The entries of the following table give the maximum gap near the Fermi level and distance to the site's neighbours of 7 point defects in crystals that contain cadmium, as computed with vdW-DF-cx in SIESTA 5.4.2.

| crystal | crystal structure | defect | max. gap near the Fermi level (eV) | mean distance to neighbours (Å) |
|---|---|---|---|---|
| CdS | wurtzite | Br-doped, cell of 36 atoms | 1.199 | 2.84 |
| CaCd2P2 | P-3m1 | 25% S | 0.286 | 2.84 |
| CdI2 | P3m1 | 16.7% Se | 1.468 | 2.74 |
| Cd2TeSe | R3m | S-doped, cell of 28 atoms | 0.204 | 2.56 |
| ZnCd3S4 | P-43m | Li-doped, cell of 32 atoms | 1.525 | 2.42 |
| Zn4CdSe2S3 | R3m | As-doped, cell of 30 atoms | 1.061 | 2.40 |
| Cd4SiGeO8 | P3m1 | 6.25% F | 0.750 | 1.69 |

Within this set, the distance to the site's neighbours of a crystal gives little indication of its maximum gap near the Fermi level.